**Calculated distance to the site's neighbours, gap between filled and empty levels and substitution energy for selenium-doped crystals**

The table below lists distance to the site's neighbours, gap between filled and empty levels and substitution energy for 12 selenium-doped crystals. All values are calculated, using rVV10 in the unnamed code.

| crystal | crystal structure | defect | mean distance to neighbours (Å) | gap between filled and empty levels (eV) | substitution energy (eV) |
|---|---|---|---|---|---|
| GeBiTe3 | P-31m | Se-doped, cell of 30 atoms | 2.436 | 0.03 | −0.2 |
| Bi2Te3 | R-3m | Se-doped, cell of 35 atoms | 3.219 | 0.20 | −0.2 |
| WMo3Te8 | P-6m2 | Se-doped, cell of 36 atoms | 2.585 | 0.64 | −0.5 |
| SiS2 | CdI2 type | Se-doped, cell of 54 atoms | 2.461 | 1.19 | 0.7 |
| Zn2In2S5 | R3m | Se-doped, cell of 36 atoms | 2.379 | 0.00 | 0.5 |
| WMo3S8 | P-6m2 | Se-doped, cell of 36 atoms | 2.569 | 0.75 | 0.7 |
| HfPtSn2S8 | P3m1 | Se-doped, cell of 36 atoms | 2.721 | 0.61 | 0.4 |
| InSbTe2S | R3m | Se-doped, cell of 35 atoms | 2.846 | 0.05 | −0.2 |
| Pb3I5Br | P3m1 | Se-doped, cell of 36 atoms | 2.965 | 0.00 | 2.0 |
| GeS | Pnma | Se-doped, cell of 32 atoms | 2.611 | 1.31 | 0.4 |
| SnS2 | CdI2 type | Se-doped, cell of 27 atoms | 2.600 | 1.09 | 2.0 |
| WS2 | P6_3/mmc | Se-doped, cell of 24 atoms | 2.567 | 0.92 | 0.7 |

I split the table. The 8 crystals that contain sulfur average 0.74 eV in gap between filled and empty levels. The remaining ones average 0.22 eV. There is no clear trend between gap between filled and empty levels and substitution energy in these crystals.

For the defects: they are neutral, and atoms go to or come from the pure elements.